# Computed mean nearest-neighbour distance and surface energy for films with (110) faces

This brief covers 12 films with (110) faces. Their mean nearest-neighbour distance and surface energy, as listed in the table, were calculated with PET-MAD-S 1.6 in UPET.

| crystal | crystal structure | film | mean nearest-neighbour distance (Å) | surface energy (J/m²) |
|---|---|---|---|---|
| GeSnTe2(110) | P4/mmm | 12.2 Å | 2.84 | 0.1 |
| Zr3Si(110) | P4_2/n | 7.7 Å | 2.77 | 1.9 |
| SiO2(110) | rutile | 6.0 Å | 1.69 | 1.1 |
| Ti4Al5Ag(110) | P4/mmm | 4.0 Å | 2.74 | 1.6 |
| TiN(110) | rock salt | 8.9 Å | 2.04 | 3.0 |
| BeSe(110) | zinc blende | 10.9 Å | 2.19 | 0.6 |
| ZnCuAgPt(110) | Pmm2 | 8.9 Å | 2.59 | 1.1 |
| Nb2WMo2(110) | C2/m | 12.7 Å | 2.66 | 3.0 |
| InAs(110) | zinc blende | 10.8 Å | 2.63 | 0.6 |
| MgIn(110) | P4/mmm | 4.6 Å | 3.15 | 0.6 |
| Pd(110) | fcc | 4.1 Å | 2.67 | 1.9 |
| ZrInCN(110) | P4/mmm | 9.3 Å | 2.21 | 0.9 |

The mean nearest-neighbour distance and the surface energy of these crystals do not appear to be related in any systematic way. The largest mean nearest-neighbour distance in the table belongs to MgIn(110) (3.15 Å). The smallest belongs to SiO2(110) (1.69 Å). Although their mean nearest-neighbour distance is almost equal, at 2.63 Å for InAs(110) and 2.67 Å for Pd(110), the two differ markedly in surface energy: 0.6 J/m² against 1.9 J/m².